Comparing work function and density of states near the Fermi level across films that contain titanium

The table below lists the work function and density of states near the Fermi level of 6 films that contain titanium, all calculated with HSE06 in the unnamed code. Before these calculations, the crystal structures had been relaxed with r2SCAN.

| crystal | crystal structure | film | work function (eV) | DOS within 0.2 eV of the Fermi level (states/eV per atom) |
|---|---|---|---|---|
| HfTiNbN3(11-20) | P3m1 | 7.7 Å | 3.0 | 0.29 |
| Hf2Ti2C3N(11-20) | R-3m | 7.9 Å | 3.6 | 0.21 |
| ZrTiC2(11-20) | R-3m | 8.0 Å | 3.8 | 0.25 |
| Hf2TiN3(100) | P2_1/m | 10.8 Å | 4.0 | 0.28 |
| TiAl4Co(010) | Amm2 | 3.9 Å | 4.4 | 0.48 |
| TiSi(110) | Pnma | 4.7 Å | 4.5 | 0.52 |

Looking at the work function, the two ends are TiSi(110) (4.5 eV) and HfTiNbN3(11-20) (3.0 eV). When we compare the work function with the density of states near the Fermi level, we see that a larger work function usually comes with a higher density of states near the Fermi level. ZrTiC2(11-20) and HfTiNbN3(11-20) depart from this pattern. The work function is larger for ZrTiC2(11-20) (3.8 eV) than for HfTiNbN3(11-20) (3.0 eV), yet the density of states near the Fermi level of ZrTiC2(11-20), at 0.25 states/eV per atom, is lower than the 0.29 states/eV per atom found for HfTiNbN3(11-20). For the 3 crystals in the table that contain hafnium, the mean work function comes to 3.5 eV. For all the others it is 4.2 eV.